Calculated gap between filled and empty levels, change in volume per atom and distance to the site's neighbours of 7 carbon-doped crystals that contain germanium (GFN1-xTB, tblite 0.8.0).

| crystal | crystal structure | defect | gap between filled and empty levels (eV) | change in volume (%) | mean distance to neighbours (Å) |
|---|---|---|---|---|---|
| SiGe3 | P3m1 | C-doped, cell of 32 atoms | 0.00 | -2.95 | 2.21 |
| Si3Ge | R3m | C-doped, +1.5% biaxial strain in the (0001) plane, cell of 28 atoms | 0.37 | -2.78 | 2.04 |
| SiGe | Imm2 | C-doped, −1.2% biaxial strain in the (110) plane, cell of 32 atoms | 0.09 | -2.78 | 2.03 |
| Ge | diamond | C-doped, cell of 32 atoms | 0.00 | -3.65 | 2.17 |
| Si2Ge | Cm | C-doped, cell of 36 atoms | 0.02 | -3.76 | 2.05 |
| SiGe7 | Amm2 | C-doped, cell of 32 atoms | 0.00 | -3.63 | 2.15 |
| Si4Ge5Sn | Cm | C-doped, cell of 30 atoms | 0.34 | -4.96 | 2.07 |

The largest distance to the site's neighbours belongs to C-doped SiGe3, at 2.21 Å. The smallest distance to the site's neighbours belongs to C-doped SiGe, at 2.03 Å. Where the distance to the site's neighbours is larger, the gap between filled and empty levels is mostly smaller. The trend does not hold for C-doped Si3Ge and C-doped SiGe. C-doped Si3Ge has the larger distance to the site's neighbours, 2.04 Å against 2.03 Å, but its gap between filled and empty levels is larger, 0.37 eV against 0.09 eV.